This table covers 18 crystals that contain oxygen. Their minimum direct gaps come from HSE06 calculations run in VASP 6.6.1. Structures come from a prior relaxation with r2SCAN. The mean atomic mass comes from the chemical formula, not from the calculations.

```
crystal           structure  minimum direct gap (eV)  mean atomic mass (u)
SiO2                   Pbca                      8.0                 20.03
HfO2               P4_2/nmc                      6.4                 70.16
HfTiO4               P4/nbm                      4.7                 48.39
ZrHfSn2O8                Pm                      4.6                 52.93
ZnO2                   Pa-3                      4.5                 32.46
YTaO4                P2_1/c                      4.2                 55.64
ScTaO4               P2_1/c                      4.1                 48.32
NaLaTi2O6            P4/mmm                      3.6                 35.36
TiSi3O8                Immm                      3.6                 21.68
Hf2N2O                 C2/c                      3.3                 80.20
In4SiO8                C2/m                      3.0                 47.34
ScAu2BiO4             P-3m1                      2.9                 88.98
Ca2ScNbO6            P4/mmm                      2.8                 31.40
PbTiO3     cubic perovskite                      2.7                 60.61
CdSnO3                 Pnma                      2.5                 55.82
LaTiNO2          I2_12_12_1                      2.3                 46.56
BaZn3O4                Cmmm                      1.8                 49.68
W3MoO12                P4mm                      1.1                 52.47
```

The minimum direct gap and the mean atomic mass vary here without an evident connection.